Crystals of space group Cm that contain nitrogen: calculated volume per atom, formation energy and band gap

Using VASP 6.6.1, I obtained the volume per atom, formation energy and band gap of 11 crystals of space group Cm that contain nitrogen at the r2SCAN+rVV10 level. These calculated values are listed in the table.

```
crystal     volume per atom (Å³)  formation energy (eV/atom)  band gap (eV)
AlBAsN                    13.677                       -0.40           0.00
AlBPN                     12.674                       -0.48           0.00
AlBSbN                    15.660                       -0.21           0.00
YSc4GaN6                  11.723                       -1.84           0.81
YSc4InN6                  12.164                       -1.84           0.95
Y3Sc2In3N8                13.050                       -1.34           1.56
Y3Sc2Ga3N8                12.663                       -1.42           1.81
CuCNO                     12.375                       -0.31           2.51
AgCNO                     13.616                       -0.28           2.55
Al3B4N7                   10.687                       -1.10           3.39
NaCNO                     13.242                       -1.06           5.09
```

On the whole, the volume per atom rises with the formation energy: where the formation energy is higher, the volume per atom is mostly larger too. The trend breaks down for CuCNO relative to Y3Sc2In3N8. Its formation energy is higher, at -0.31 eV/atom against -1.34 eV/atom, but its volume per atom is smaller, at 12.375 Å³ against 13.050 Å³.

The series AlBPN -0.48 eV/atom, AlBAsN -0.40 eV/atom, AlBSbN -0.21 eV/atom differs only in one element, taken down a group, and the formation energy rises monotonically along it. Of the crystals in the table, 4 contain yttrium. Their formation energy averages -1.61 eV/atom, against -0.55 eV/atom for all others.